**Comparing formation energy, lattice parameter a and density across crystals of space group P-6m2 that contain cadmium**

All values in the table are calculated results: the formation energy, lattice parameter a and density of 7 crystals of space group P-6m2 that contain cadmium, obtained with LDA in the unnamed plane-wave code.

```
crystal,formation energy (eV/atom),a (Å),density (g/cm³)
In2CdSnO6,-1.559,3.5237,6.97
HfIn2CdO6,-2.046,3.4928,7.72
Al3Cd,0.057,2.8936,4.70
In2CdGeO6,-1.575,3.4475,6.74
In2CdSiO6,-1.805,3.4186,6.33
Sc2CdSnO6,-2.511,3.4871,5.48
Al2CdSnO6,-1.899,3.3362,5.36
```

- Of all the crystals in the table, In2CdSnO6 has the largest lattice parameter a (3.5237 Å) and Al3Cd the smallest (2.8936 Å).
- In general, the density and the lattice parameter a go up together, although not in every case.
- One case that goes against this is HfIn2CdO6 compared with In2CdSnO6. With a density of 7.72 g/cm³ against 6.97 g/cm³, HfIn2CdO6 has the higher density, but its lattice parameter a of 3.4928 Å is smaller than the 3.5237 Å of In2CdSnO6.